## Calculated mean nearest-neighbour distance and density of crystals that contain iron

For 10 crystals that contain iron, we worked out the mean nearest-neighbour distance and density. The method was PET-OMat-S, and the program was UPET. The table shows the values.

```
crystal,mean nearest-neighbour distance (Å),density (g/cm³)
FeCo (C2/m),2.4470,8.4
FeCoSi2 (P2_1),2.2879,6.5
BiFeO3 (cubic perovskite),2.1319,8.5
Fe6Co4NiPd (I4/mmm),2.4734,8.6
InFeCo2 (Heusler),2.5862,9.0
FeAsS (P2_1/c),2.2549,6.2
MnFe2Ni5Pt4 (P4mm),2.5626,13.4
Fe6Co5Ni (Cmmm),2.4566,8.3
VFe2Sn (Heusler),2.5926,8.7
Sc3FeC4 (Immm),1.8742,4.4
```

MnFe2Ni5Pt4 has the highest density in the table, at 13.4 g/cm³. Sc3FeC4 has the lowest density, at 4.4 g/cm³. The density and the mean nearest-neighbour distance tend to rise together. A crystal with a higher density usually has a larger mean nearest-neighbour distance too. BiFeO3 and FeCoSi2 go against this trend. The density of BiFeO3 is higher (8.5 g/cm³ against 6.5 g/cm³). But its mean nearest-neighbour distance is smaller (2.1319 Å against 2.2879 Å).